Scope: 11 films with (111) faces. Quantities: mean nearest-neighbour distance and surface energy. Method: PET-OMAD-S, run in UPET.

```
crystal        crystal structure    film  mean nearest-neighbour distance (Å)  surface energy (J/m²)
Ag2O(111)                  Pn-3m  10.9 Å                                2.040                    0.6
PtRu3(111)            Cu3Au type   4.4 Å                                2.531                    2.1
Ru(111)                      fcc  15.4 Å                                2.600                    2.5
Ga2Au(111)          antifluorite  14.1 Å                                2.618                    0.6
Cs2SnCl6(111)              Fm-3m   6.0 Å                                2.692                    0.1
Mg2Ge(111)          antifluorite  14.7 Å                                2.726                    0.6
Ta(111)                      bcc  10.4 Å                                2.726                    2.9
Al(111)                      fcc  16.3 Å                                2.837                    0.9
Ag(111)                      fcc   7.0 Å                                2.850                    1.0
Ca2Si(111)          antifluorite   4.1 Å                                3.074                    0.5
YIn3(111)             Cu3Au type   5.4 Å                                3.089                    0.8
```

The data give no clear link between the surface energy and the mean nearest-neighbour distance. The mean nearest-neighbour distance ranges from 2.040 Å for Ag2O(111) to 3.089 Å for YIn3(111).